For 17 crystals that contain thallium, the elastic constant C44 and longitudinal speed of sound were calculated with PBEsol in VASP and are given in the table. It cannot be concluded from these calculations that all of the crystals can be made. Several exist only on paper.

| crystal | structure | C44 (GPa) | longitudinal speed of sound (km/s) |
|---|---|---|---|
| AlTlAsP | R3m | 27 | 4.3 |
| TlBiTe2 | R-3m | 33 | 2.8 |
| Tl2WCl6 | Fm-3m | 12 | 2.4 |
| CsTiTlH6 | P3m1 | 12 | 2.6 |
| SrTl | CsCl type | 26 | 2.7 |
| TlAgHg2Te4 | I-42m | 19 | 2.8 |
| LaTlHg2 | Heusler | 25 | 2.6 |
| TlCuSe2 | I-42d | 27 | 3.4 |
| Tl2HgSiTe4 | I-42m | 12 | 2.3 |
| NaTl2RhF6 | Fm-3m | 15 | 3.3 |
| TlNi2S2 | I4/mmm | 16 | 3.4 |
| TaTlPt | half-Heusler | 66 | 4.0 |
| LiTlC | half-Heusler | 46 | 4.2 |
| Sc3TlB | Pm-3m | 52 | 5.2 |
| GaTlSe2 | I4/mcm | 15 | 2.8 |
| AlTlAsP | P3m1 | 24 | 4.2 |
| InTlTe2 | I4/mcm | 17 | 2.5 |

Crystals with a higher longitudinal speed of sound tend to have a higher elastic constant C44 as well. This does not hold for NaTl2RhF6 and LaTlHg2. The longitudinal speed of sound of NaTl2RhF6 is higher, 3.3 km/s against 2.6 km/s, while its elastic constant C44 is lower, 15 GPa against 25 GPa.